Point defects in crystals that contain aluminium: density of states near the Fermi level, change in volume per atom and substitution energy

Here are 7 point defects in crystals that contain aluminium, each with its density of states near the Fermi level, change in volume per atom and substitution energy. The numbers come from calculations with r2SCAN, run in the unnamed code.

| crystal | crystal structure | defect | DOS within 0.4 eV of the Fermi level (states/eV per atom) | change in volume (%) | substitution energy (eV) |
|---|---|---|---|---|---|
| Zr2Al4C5 | R-3m | N-doped, cell of 33 atoms | 0.09 | -0.9 | -3.4 |
| TaNb3Al12 | P2/m | Ga-doped, cell of 32 atoms | 0.15 | 0.0 | 0.1 |
| AlInIr6 | P4/mmm | Co-doped, cell of 32 atoms | 0.92 | -0.4 | 0.3 |
| AlRu | CsCl type | Cd-doped, cell of 32 atoms | 0.64 | 1.5 | 1.0 |
| Al | I4/mmm | Pb-doped, cell of 36 atoms | 0.36 | 3.0 | 1.8 |
| Al3Pt2 | P-3m1 | Pb-doped, cell of 45 atoms | 0.17 | 1.6 | 2.6 |
| AlB2 | P6/mmm | Ga-doped, cell of 72 atoms | 0.12 | 2.5 | 3.5 |

Of all the crystals here, Ga-doped AlB2 has the highest substitution energy, at 3.5 eV. N-doped Zr2Al4C5 has the lowest, at -3.4 eV. Look down the table, and a pattern appears. A larger change in volume per atom generally goes with a higher substitution energy. Ga-doped TaNb3Al12 and Co-doped AlInIr6 go against this tendency. Ga-doped TaNb3Al12 has the larger change in volume per atom, 0.0 % against -0.4 %. Yet its substitution energy is lower, 0.1 eV against 0.3 eV. All defects here are neutral. Their energies assume that atoms are exchanged with the pure elements.